### Computed change in volume per atom, maximum gap near the Fermi level, substitution energy and distance to the site's neighbours of selected point defects in crystals that contain nitrogen

The table below lists the change in volume per atom, maximum gap near the Fermi level, substitution energy and distance to the site's neighbours of 10 point defects in crystals that contain nitrogen, calculated with PBEsol in VASP.

| crystal | crystal structure | defect | change in volume (%) | max. gap near the Fermi level (eV) | substitution energy (eV) | mean distance to neighbours (Å) |
|---|---|---|---|---|---|---|
| BN | Cmc2_1 | Si-doped, +1% biaxial strain in the (11-20) plane, cell of 32 atoms | 2.818 | 2.769 | 11.1 | 1.84 |
| Si2GeN4 | Imma | Bi-doped, cell of 28 atoms | 5.455 | 0.511 | 6.1 | 2.18 |
| MgGa2GeN4 | Pmm2 | Bi-doped, +2% biaxial strain in the (001) plane, cell of 32 atoms | 2.836 | 0.795 | 3.5 | 2.20 |
| YScAl2N4 | P2/m | Mg-doped, cell of 32 atoms | -0.536 | 0.817 | 2.9 | 2.27 |
| MgTiIn2N4 | P-6m2 | Cd-doped, cell of 32 atoms | 0.390 | 0.418 | 1.5 | 2.22 |
| YGa4InN6 | P3m1 | As-doped, cell of 36 atoms | 3.818 | 0.758 | 1.0 | 2.42 |
| AlGaIn2N4 | I-4 | Sn-doped, cell of 32 atoms | 0.685 | 0.832 | 0.8 | 2.12 |
| Ge3N4 | I-43d | Ga-doped, cell of 28 atoms | 0.837 | 1.771 | 0.6 | 1.91 |
| Zr3Ge3N8 | C2 | Ga-doped, cell of 28 atoms | 0.841 | 1.582 | 0.6 | 2.01 |
| ScGaN2 | P3m1 | Si-doped, cell of 36 atoms | -0.334 | 2.017 | -0.2 | 1.80 |

At the top of the range for maximum gap near the Fermi level is Si-doped BN, with 2.769 eV. At the bottom is Cd-doped MgTiIn2N4, with 0.418 eV. If the crystals are compared in pairs, the one with the larger distance to the site's neighbours usually has the smaller maximum gap near the Fermi level.

Compare Mg-doped YScAl2N4 with Bi-doped Si2GeN4: Mg-doped YScAl2N4 has the larger distance to the site's neighbours (2.27 Å against 2.18 Å) but the larger maximum gap near the Fermi level (0.817 eV against 0.511 eV). Comparing As-doped YGa4InN6 with Cd-doped MgTiIn2N4 gives another counter-example: the distance to the site's neighbours of As-doped YGa4InN6 is 2.42 Å and that of Cd-doped MgTiIn2N4 is 2.22 Å, so As-doped YGa4InN6 has the larger distance to the site's neighbours, but its maximum gap near the Fermi level is larger, at 0.758 eV against 0.418 eV. Averaged over the 3 crystals that contain indium, the maximum gap near the Fermi level is 0.669 eV. The remaining crystals average 1.466 eV.

All defects are neutral, and their energies refer to atoms exchanged with the pure elements.